This table gives calculated maximum zone-centre phonon frequency without LO shift and minimum direct gap for 13 crystals of four elements. The method is rVV10, and the program is the unnamed code.

```
crystal      structure  max. phonon at Γ, no LO shift (cm⁻¹)  minimum direct gap (eV)
SnPbTeSe           R3m                                   120                     0.22
GeBi2Te2Se2        R3m                                   178                     0.24
GeBi2Sb2Te7      P-3m1                                   154                     0.27
GeBiSb3S7         P3m1                                   266                     0.43
PdPtTe4O10         P-1                                   708                     0.51
YGe2SbTe5         P3m1                                   179                     0.56
Pt3SnSe4S4        P2/m                                   310                     0.58
WMoTe2Se2        P-6m2                                   278                     0.68
ScGe2SbS5         P3m1                                   313                     0.89
H3C8N2O2          P2_1                                  3191                     1.35
AgCNO             Cmcm                                  2092                     2.09
Ca2TiSnO6         P4mm                                   806                     2.59
PbH9C3Cl        P2_1/m                                  3133                     3.36
```

The minimum direct gap and the maximum zone-centre phonon frequency without LO shift tend to rise together: a larger minimum direct gap usually comes with a higher maximum zone-centre phonon frequency without LO shift. The tendency does not hold for WMoTe2Se2 and PdPtTe4O10. The minimum direct gap of WMoTe2Se2 is larger (0.68 eV against 0.51 eV), but its maximum zone-centre phonon frequency without LO shift is lower (278 cm⁻¹ against 708 cm⁻¹). Among the 3 crystals that contain carbon, the mean maximum zone-centre phonon frequency without LO shift is 2805 cm⁻¹. The other crystals give a mean of 331 cm⁻¹. H3C8N2O2 has the highest maximum zone-centre phonon frequency without LO shift in the table, 3191 cm⁻¹, and SnPbTeSe has the lowest, at 120 cm⁻¹.